**Computed longitudinal speed of sound, shear modulus and Debye temperature for a set of crystals that contain platinum**

All entries in the table below, the longitudinal speed of sound, shear modulus and Debye temperature of 11 crystals that contain platinum, are results of calculations with SevenNet-0 performed in SevenNet 0.13.0.

| crystal | structure | longitudinal speed of sound (km/s) | shear modulus (GPa) | elastic Debye temperature (K) |
|---|---|---|---|---|
| TiAu4Pt4 | Cm | 3.5 | 26 | 159.8 |
| TiAu3Pt5 | Imm2 | 3.7 | 31 | 172.7 |
| PdPt3 | Cu3Au type | 3.9 | 49 | 219.7 |
| Nb5Pt2Mo | P-4m2 | 4.9 | 45 | 258.8 |
| Fe2CoNi2Pt3 | Pmm2 | 4.0 | 50 | 269.7 |
| Fe2PdPt | Cmmm | 4.1 | 60 | 303.8 |
| Fe2PdPt | Pmmm | 4.1 | 61 | 306.8 |
| Ni2PdPt | Pmmm | 4.8 | 63 | 311.4 |
| Co2PdPt | C2/m | 4.6 | 68 | 321.3 |
| FeCoPtRh | Pmmm | 4.5 | 72 | 332.7 |
| MnFeNi5Pt | Immm | 4.8 | 56 | 339.9 |

In this set, no crystal exceeds FeCoPtRh in shear modulus (72 GPa), and none falls below TiAu4Pt4 (26 GPa). Crystals with a higher shear modulus mostly show a higher Debye temperature too, even if a few do not follow this pattern. Compare Ni2PdPt with MnFeNi5Pt. Although Ni2PdPt has the higher shear modulus (63 GPa versus 56 GPa), its Debye temperature of 311.4 K is lower than that of MnFeNi5Pt, which is 339.9 K. If we separate out the 3 crystals that contain cobalt, their mean shear modulus comes to 63 GPa, while the rest average 49 GPa.